**Calculated minimum optical phonon frequency, bulk modulus and elastic constant C11 for crystals that contain nickel**

The table lists the minimum optical phonon frequency, bulk modulus and elastic constant C11 of 10 crystals that contain nickel, as calculated with SevenNet-0 in SevenNet.

```
crystal              min. optical phonon at Γ (cm⁻¹)  bulk modulus (GPa)  C11 (GPa)
MgNiO2 (P3m1)                                   78.6                 155      258.6
Co3NiSiGe (P3m1)                                99.1                 193      272.7
ZrCoNiSi2 (I-4m2)                              123.3                 171      214.2
NiAgRu2 (P4mm)                                  83.7                 190      259.0
In2NiAgPd (P3m1)                                66.5                  93      117.5
MgNiCu (P3m1)                                   63.0                 106      138.4
Co2Ni2RuSi10 (I4mm)                             47.4                 152      170.9
NiRuSi4 (P4/mmm)                                57.1                 139      141.7
Al3CoNiPt (P4mm)                                48.0                 169      179.8
FeCo3Ni3 (R3m)                                  46.7                  68      145.2
```

A minimum optical phonon frequency of 123.3 cm⁻¹ is calculated for ZrCoNiSi2, the highest value in the table. The lowest, 46.7 cm⁻¹, belongs to FeCo3Ni3. The minimum optical phonon frequency mostly increases along with the bulk modulus. An exception is Co2Ni2RuSi10: its bulk modulus is higher than that of In2NiAgPd (152 GPa against 93 GPa), yet its minimum optical phonon frequency is lower (47.4 cm⁻¹ against 66.5 cm⁻¹).